**Results for phosphorus-doped crystals: maximum atomic spin moment and gap between filled and empty levels**

The following 12 phosphorus-doped crystals were calculated with r2SCAN. The program was the unnamed code. The table shows their maximum atomic spin moment and gap between filled and empty levels. The structures used here come from an earlier relaxation with PBE.

```
crystal      crystal structure                                                            defect  max. spin moment of an atom (μB)  gap between filled and empty levels (eV)
MgZnCd2S2O2               Amm2                                         P-doped, cell of 32 atoms                              0.25                                      0.00
MnCd2S3                   P3m1                                         P-doped, cell of 24 atoms                              4.21                                      0.00
MnO2                    P4_2nm                                         P-doped, cell of 36 atoms                              3.14                                      0.00
Na2LiRh3O6                C2/m                                         P-doped, cell of 36 atoms                              0.14                                      0.21
RbNaH2O2                    Pm  P-doped, +1% biaxial strain in the (001) plane, cell of 36 atoms                              0.08                                      0.98
TiO2                    P3_121                                         P-doped, cell of 27 atoms                              0.41                                      1.12
ZrHf3O8                     P1                                         P-doped, cell of 24 atoms                              0.39                                      1.14
HfO2                    Pca2_1                                         P-doped, cell of 24 atoms                              0.39                                      1.17
ZrHfTi2O8                 Pmm2                                         P-doped, cell of 24 atoms                              0.47                                      1.19
TaNbO5                  P2_1/m                                         P-doped, cell of 28 atoms                              0.43                                      1.31
Al2O3                     R-3c                                         P-doped, cell of 40 atoms                              0.31                                      1.46
TiSi2O6                     C2                                         P-doped, cell of 36 atoms                              0.35                                      1.52
```

Here the gap between filled and empty levels does not follow the maximum atomic spin moment in any clear way. On average, the gap between filled and empty levels is 1.28 eV for the 3 crystals that contain titanium, and 0.70 eV for the rest.